Using SIESTA with PBEsol, densities of states near the Fermi level were calculated for 14 crystals that contain cobalt. The table gives the results. All calculations start from structures relaxed with PBE. No calculation lies behind the mean atomic mass. It is fixed by the composition in the formula.

\begin{tabular}{lrrr}
\hline
crystal & structure & mean atomic mass (u) & DOS within 0.2 eV of the Fermi level (states/eV per atom) \\
\hline
Al2CoNi & Cmcm & 42.90 & 0.72 \\
Co2RuSi6 & P-3m1 & 43.05 & 0.36 \\
CoNiSi2 & Pmc2\_1 & 43.45 & 0.35 \\
CoNiSi2 & Pmn2\_1 & 43.45 & 0.36 \\
BaCoCO2 & P4/mmm & 48.05 & 0.73 \\
Co4SiGe & P-6m2 & 56.07 & 1.07 \\
FeCoNi & P2/m & 57.82 & 0.81 \\
MnCo3 & C2/m & 57.93 & 1.70 \\
MnGaCo2 & Heusler & 60.63 & 0.61 \\
FeCoNi5Pt & P4/mmm & 75.42 & 1.18 \\
Fe2Co3Ag3 & P4mm & 76.51 & 0.80 \\
TaCo6Mo & P4/mmm & 78.81 & 1.03 \\
AlCoCuPt & P4mm & 86.14 & 0.85 \\
MnCoPd3Pt3 & Pmm2 & 127.30 & 1.27 \\
\hline
\end{tabular}

At 1.70 states/eV per atom, the density of states near the Fermi level of MnCo3 is the highest in the set, while CoNiSi2 (Pmc2_1) sits at the bottom with 0.35 states/eV per atom. The mean atomic mass mostly follows the density of states near the Fermi level: the higher the one, the higher the other, with some exceptions. Compare MnCo3 with AlCoCuPt. The density of states near the Fermi level of MnCo3 is 1.70 states/eV per atom, that of AlCoCuPt 0.85 states/eV per atom, and yet the mean atomic mass of MnCo3 (57.93 u) is lower than that of AlCoCuPt (86.14 u). Mean density of states near the Fermi level: 1.19 states/eV per atom for the 3 crystals that contain manganese, 0.75 states/eV per atom for all others.